## Computed minimum direct gap and electron affinity for films that contain tellurium

The following table gives the minimum direct gap and electron affinity for 14 films that contain tellurium. Every entry is the result of an r2SCAN calculation performed with VASP. The atomic positions and cell shapes are those obtained by an earlier relaxation with PBE.

```
crystal	crystal structure	film	minimum direct gap (eV)	electron affinity (eV)
Pb3TeSeS(11-20)	P3m1	6.6 Å	1.09	3.9
Ge2SnTe3(010)	Cm	8.6 Å	0.80	4.1
Cd2TeSe(11-20)	P3m1	4.5 Å	2.52	3.5
NaBiTe2(11-20)	R-3m	9.0 Å	1.49	3.6
Cs2TeCl6(111)	Fm-3m	18.7 Å	3.09	3.3
Cd2TeS(11-20)	–	8 Å, Te at the surface	2.24	3.7
MgTe(10-10)	wurtzite	4.0 Å	3.43	2.6
RuTeSe(100)	Pmn2_1	9.8 Å	0.26	4.8
Y2Te2O(11-20)	P-6m2	6.0 Å	1.02	3.4
ZnTe(11-20)	wurtzite	10.9 Å	2.35	3.2
CdTe(110)	zinc blende	11.7 Å	1.67	3.9
In2TeC(11-20)	R3m	8.0 Å	0.86	4.2
Cd3TeSeS(100)	Imm2	4.4 Å	1.97	3.6
Pb3TeSe2(010)	C2/m	13.4 Å	1.00	3.9
```

On the whole, crystals with a larger minimum direct gap have a smaller electron affinity, although there are exceptions. Consider Cd2TeS(11-20) and Y2Te2O(11-20). The minimum direct gap is 2.24 eV for Cd2TeS(11-20) and 1.02 eV for Y2Te2O(11-20), so Cd2TeS(11-20) has the larger minimum direct gap. Its electron affinity, however, is larger: 3.7 eV, as against 3.4 eV. The electron affinity ranges from 2.6 eV for MgTe(10-10) to 4.8 eV for RuTeSe(100).